Take 9 crystals of space group R-3m that contain germanium. Their densities of states near the Fermi level, as listed below, were obtained from PBE calculations in GPAW. Before these calculations, the crystal structures had been relaxed. The method for that was PBEsol. The mean atomic mass is the exception among the columns. It follows from the formula alone.

| crystal | mean atomic mass (u) | DOS within 0.2 eV of the Fermi level (states/eV per atom) |
|---|---|---|
| CoGe | 65.8 | 0.8 |
| NiGe | 65.7 | 0.7 |
| Co3Ge2Se2 | 68.6 | 0.6 |
| NiRuGe4 | 75.0 | 0.5 |
| TaSiGe2 | 88.6 | 0.4 |
| CoNiGe4 | 68.0 | 0.3 |
| Li4InAgGe2 | 49.5 | 0.3 |
| CoPtSi2Ge2 | 75.9 | 0.2 |
| CoNiSi2Ge2 | 53.2 | 0.2 |

Group the crystals. The 3 that contain silicon have a mean density of states near the Fermi level of 0.3 states/eV per atom. The remaining ones have a mean of 0.5 states/eV per atom. For these crystals, the density of states near the Fermi level and the mean atomic mass show no clear link.